### Comparing basal-plane phonon-limited electron mobility at 300 K and volume per atom in crystals of space group P3m1

We calculated the basal-plane phonon-limited electron mobility at 300 K and volume per atom of 7 crystals of space group P3m1 with r2SCAN, using VASP. The results are shown in the table below. Mobilities combine HSE06 bands (VASP) with GGA electron–phonon couplings (Quantum ESPRESSO). Unlike the other columns, the mean atomic mass needs no calculation of this kind. We can work it out from the formula alone.

```json
[
  {"crystal": "AlIn2As3", "mean atomic mass (u)": 80.23, "basal-plane phonon-limited electron mobility at 300 K (cm²/(V s))": 6717.0, "volume per atom (Å³)": 26.5},
  {"crystal": "AlGaTlP3", "mean atomic mass (u)": 65.67, "basal-plane phonon-limited electron mobility at 300 K (cm²/(V s))": 2284.4, "volume per atom (Å³)": 22.5},
  {"crystal": "GaAl3N4", "mean atomic mass (u)": 25.84, "basal-plane phonon-limited electron mobility at 300 K (cm²/(V s))": 1013.8, "volume per atom (Å³)": 10.7},
  {"crystal": "Zn3Se2S", "mean atomic mass (u)": 64.36, "basal-plane phonon-limited electron mobility at 300 K (cm²/(V s))": 579.1, "volume per atom (Å³)": 21.6},
  {"crystal": "AlIn2P3", "mean atomic mass (u)": 58.26, "basal-plane phonon-limited electron mobility at 300 K (cm²/(V s))": 1955.9, "volume per atom (Å³)": 23.9},
  {"crystal": "AlIn2Sb3", "mean atomic mass (u)": 103.65, "basal-plane phonon-limited electron mobility at 300 K (cm²/(V s))": 16047.3, "volume per atom (Å³)": 33.2},
  {"crystal": "Al2GaP3", "mean atomic mass (u)": 36.10, "basal-plane phonon-limited electron mobility at 300 K (cm²/(V s))": 433.4, "volume per atom (Å³)": 20.4}
]
```

There is a tendency in the table: where the basal-plane phonon-limited electron mobility at 300 K is higher, the volume per atom is usually larger as well. It is a tendency, not a strict law, so some crystals may not follow it. AlGaTlP3 does not follow this pattern. Its basal-plane phonon-limited electron mobility at 300 K of 2284.4 cm²/(V s) is higher than the 1955.9 cm²/(V s) of AlIn2P3, yet its volume per atom, 22.5 Å³, is smaller than that of AlIn2P3 (23.9 Å³). We can split the table into two groups. The 3 crystals that contain indium have an average basal-plane phonon-limited electron mobility at 300 K of 8240.1 cm²/(V s), and the other crystals average 1077.7 cm²/(V s).